The values in the table are not measured but calculated: minimum optical phonon frequency and lattice parameter a for 6 crystals with the antifluorite structure, obtained with TPSS in VASP. The mean atomic mass is not a result of the calculations. It follows directly from the chemical formula.

```
crystal  min. optical phonon at Γ (cm⁻¹)  a (Å)  mean atomic mass (u)
Hg2Sn                              58.46  6.990                 173.3
Al2Pd                             240.66  5.915                  53.5
Mg2Ge                             208.47  6.383                  40.4
Mg2Sn                             187.38  6.781                  55.8
Mg2Si                             257.02  6.356                  25.6
Al2Pt                             234.06  5.923                  83.0
```

In this set, no crystal has a minimum optical phonon frequency above that of Mg2Si (257.02 cm⁻¹), and none has one below that of Hg2Sn (58.46 cm⁻¹). On the whole, the lattice parameter a decreases as the minimum optical phonon frequency increases. A case that runs against it is Mg2Si, whose minimum optical phonon frequency of 257.02 cm⁻¹ exceeds the 240.66 cm⁻¹ of Al2Pd, while its lattice parameter a of 6.356 Å is larger than the value for Al2Pd, 5.915 Å.